The table below lists the density of states near the Fermi level and work function of 9 films that contain calcium, all calculated with LDA in VASP. We started from structures that had been relaxed with PBEsol.

```
crystal             crystal structure                     film  DOS within 0.2 eV of the Fermi level (states/eV per atom)  work function (eV)
CaCo2As2(101)                  I4/mmm                    3.7 Å                                                      0.792                 4.7
CaCo2Si2(100)                  I4/mmm                   11.5 Å                                                      0.585                 4.3
Ca5Co6Pd4Si10(100)                  –  10 Å, Pd at the surface                                                      0.628                 4.3
CaZn2Ge2(100)                  P4/nmm                    8.5 Å                                                      0.315                 4.2
CaSb2(100)                       Cmcm                   11.4 Å                                                      0.472                 3.9
CaNi2Si(10-10)               P6_3/mmc                   10.3 Å                                                      0.554                 3.9
CaMnSi(100)                    P4/nmm                    7.8 Å                                                      0.803                 3.4
CaSi(001)                        Cmcm                    3.9 Å                                                      1.257                 3.0
Ca2N(11-20)                      R-3m                    5.3 Å                                                      0.624                 2.6
```

If you compare work function with density of states near the Fermi level row by row, no consistent trend shows up. Among the crystals in the table, CaSi(001) has the highest density of states near the Fermi level at 1.257 states/eV per atom, and CaZn2Ge2(100) has the lowest at 0.315 states/eV per atom.